Using the unnamed code with PBEsol, I obtained defect formation energy and maximum shift of a host atom for 7 lithium interstitials in crystals that contain tellurium. These are listed in the table.

```json
[
  {"crystal": "GeSnSb2Te5", "crystal structure": "Cm", "defect": "Li interstitial, cell of 37 atoms", "defect formation energy (eV)": -1.7, "max. shift of a host atom (Å)": 0.15},
  {"crystal": "SrZrTeO6", "crystal structure": "P312", "defect": "Li interstitial, cell of 28 atoms", "defect formation energy (eV)": -1.5, "max. shift of a host atom (Å)": 0.11},
  {"crystal": "MnZnAl4Te8", "crystal structure": "C2", "defect": "Li interstitial, cell of 29 atoms", "defect formation energy (eV)": -0.7, "max. shift of a host atom (Å)": 0.27},
  {"crystal": "ZnHg2Te3", "crystal structure": "C2", "defect": "Li interstitial, cell of 25 atoms", "defect formation energy (eV)": -0.6, "max. shift of a host atom (Å)": 0.60},
  {"crystal": "Cd5Te2SeS2", "crystal structure": "R3m", "defect": "Li interstitial, cell of 31 atoms", "defect formation energy (eV)": -0.5, "max. shift of a host atom (Å)": 0.17},
  {"crystal": "GeSn4Te5", "crystal structure": "R-3m", "defect": "Li interstitial, cell of 31 atoms", "defect formation energy (eV)": -0.3, "max. shift of a host atom (Å)": 0.23},
  {"crystal": "FeTe2", "crystal structure": "Pnnm", "defect": "Li interstitial, cell of 25 atoms", "defect formation energy (eV)": 0.3, "max. shift of a host atom (Å)": 0.11}
]
```

No clear connection between the defect formation energy and the maximum shift of a host atom shows up in these results.

All defects are taken as neutral. Their energies refer to atoms exchanged with the pure elements.